### Reading a table of crystals that contain vanadium: maximum atomic spin moment, degree of spin polarisation near the Fermi level and Fermi velocity

The table below lists the maximum atomic spin moment, degree of spin polarisation near the Fermi level and Fermi velocity of 16 crystals that contain vanadium, all calculated with PBE in GPAW.

| crystal | structure | max. spin moment of an atom (μB) | degree of spin polarisation (%) | mean Fermi velocity (×10⁵ m/s) |
|---|---|---|---|---|
| VMoN2 | P3m1 | 0.331 | 28 | 2.41 |
| VGaSiC | P3m1 | 0.438 | 39 | 2.74 |
| VMoN2 | P4/mmm | 0.792 | 16 | 3.62 |
| TiVMnCo | P4mm | 0.851 | 57 | 2.27 |
| HfVGe2 | P4/mmm | 0.912 | 62 | 2.17 |
| VWN2 | P4/mmm | 0.923 | 18 | 4.23 |
| VCo2Sn | Heusler | 1.047 | 90 | 1.67 |
| VFeCoSi | F-43m | 1.093 | 83 | 2.00 |
| HfV | WC type | 1.099 | 53 | 2.23 |
| VPbSbN | P3m1 | 1.241 | 21 | 6.01 |
| ZrHf2V | Imm2 | 1.392 | 34 | 2.21 |
| ZrV | CsCl type | 1.501 | 21 | 3.46 |
| VFeB2 | Amm2 | 1.600 | 10 | 3.05 |
| VGe2Pb | R3m | 1.891 | 8 | 3.18 |
| VMnSb2 | P-3m1 | 2.981 | 37 | 2.40 |
| VMnBi2 | P-3m1 | 3.390 | 44 | 2.72 |

At one end of the range of Fermi velocities stands VPbSbN, with 6.01 ×10⁵ m/s. At the other end is VCo2Sn, with 1.67 ×10⁵ m/s. As a general tendency, where the Fermi velocity is higher, the degree of spin polarisation near the Fermi level is lower.

Compare VPbSbN with VGe2Pb: VPbSbN has the higher Fermi velocity, 6.01 ×10⁵ m/s as against 3.18 ×10⁵ m/s, and yet its degree of spin polarisation near the Fermi level (21 %) is higher than that of VGe2Pb (8 %). Comparing VMnBi2 with ZrHf2V gives another exception. Although VMnBi2 has the higher Fermi velocity, at 2.72 ×10⁵ m/s against 2.21 ×10⁵ m/s, its degree of spin polarisation near the Fermi level of 44 % is higher than the 34 % found for ZrHf2V. Averaged over the 4 crystals that contain nitrogen, the Fermi velocity comes to 4.07 ×10⁵ m/s, compared with 2.51 ×10⁵ m/s for the rest.